The table below lists the volume per atom and density of 9 crystals that contain sulfur, all calculated with r2SCAN+D3(BJ) in VASP.

```
crystal	structure	volume per atom (Å³)	density (g/cm³)
W2Se3S	Pm	20.0	8.829
Pt4TeSe4S3	Cm	20.8	8.795
TaS2	Pa-3	18.3	7.401
HfSeS	Cm	23.8	6.743
NaBiS2	P4/mmm	22.4	5.497
Ba2AuSbS4	Pmmm	28.2	5.305
BiSb3S6	Cm	25.6	4.982
InSbS3	C2/m	23.1	4.779
GeS2	Pa-3	17.5	4.316
```

Sorting by density leaves the volume per atom scattered without a clear pattern. To find the density, divide the mean atomic mass by the volume per atom. Using u for mass and Å³ for volume, a factor of 1.6605 converts the result to g/cm³. No crystal here goes above the density of W2Se3S, which is 8.829 g/cm³, or below that of GeS2, which is 4.316 g/cm³.